# Point defects in crystals that contain tin: defect formation energy, maximum gap near the Fermi level and outward shift of the neighbours

Below are 7 point defects in crystals that contain tin. The defect formation energy, maximum gap near the Fermi level and outward shift of the neighbours shown for them are PBE results from VASP 6.6.1.

| crystal | crystal structure | defect | defect formation energy (eV) | max. gap near the Fermi level (eV) | mean outward shift of neighbours (Å) |
|---|---|---|---|---|---|
| Ge3Sn3N8 | P-6 | Ge-on-Sn antisite, cell of 28 atoms | −0.81 | 0.58 | −0.2 |
| CdSnF6 | R-3 | Sn-on-Cd antisite, cell of 32 atoms | −0.18 | 2.34 | 0.1 |
| SiGe2SnO8 | Cmm2 | O vacancy (next to 1 Ge, 1 Si and 1 Sn), cell of 23 atoms | 3.66 | 1.59 | −0.1 |
| Mg4ZrSi2SnN8 | P1 | Sn-on-Si antisite (site 2 of 2), cell of 32 atoms | 3.70 | 2.19 | 0.3 |
| Mg4SiSnO8 | F-43m | Sn-on-Mg antisite, cell of 28 atoms | 5.19 | 1.39 | 0.2 |
| Si4GeSnN8 | Pm | Si vacancy (site 4 of 4), cell of 27 atoms | 10.75 | 1.36 | 0.0 |
| SnSiO4 | C222_1 | Si vacancy, cell of 23 atoms | 14.06 | 1.07 | −0.3 |

The maximum gap near the Fermi level and the defect formation energy do not track each other here. Knowing one tells you little about the other. The Si vacancy in SnSiO4 has the highest defect formation energy here, 14.06 eV. The Ge-on-Sn antisite in Ge3Sn3N8 has the lowest, −0.81 eV.

We treat the defects as neutral. Each energy assumes the atoms come from or go to the pure elements.